Computed mean nearest-neighbour distance and maximum zone-centre phonon frequency without LO shift of crystals of space group I4/mcm that contain indium

The values below were calculated, not measured. They cover mean nearest-neighbour distance and maximum zone-centre phonon frequency without LO shift for 8 crystals of space group I4/mcm that contain indium and were obtained with SevenNet-l3i5 in SevenNet.

```
crystal  mean nearest-neighbour distance (Å)  max. phonon at Γ, no LO shift (cm⁻¹)
AlInO3                                1.9533                                 851.6
ScInO3                                2.1222                                 929.7
In2Ni                                 2.7252                                 192.0
InTlS2                                2.7344                                 304.3
InTlSe2                               2.8614                                 209.7
InRuSn4                               2.9086                                 142.9
InTlTe2                               3.0580                                 163.1
Th2In                                 3.2171                                 166.1
```

- Where the maximum zone-centre phonon frequency without LO shift was higher, the mean nearest-neighbour distance was mostly smaller.
- The comparison of Th2In with InRuSn4 ran the other way. With 166.1 cm⁻¹ against 142.9 cm⁻¹, Th2In had the higher maximum zone-centre phonon frequency without LO shift, yet its mean nearest-neighbour distance of 3.2171 Å was larger than the 2.9086 Å of InRuSn4.
- At the top of the range in maximum zone-centre phonon frequency without LO shift stood ScInO3 with 929.7 cm⁻¹, and at the bottom InRuSn4 with 142.9 cm⁻¹.
- The series InTlS2 304.3 cm⁻¹, InTlSe2 209.7 cm⁻¹, InTlTe2 163.1 cm⁻¹ replaced one element by the next in its group, and each step lowered the maximum zone-centre phonon frequency without LO shift.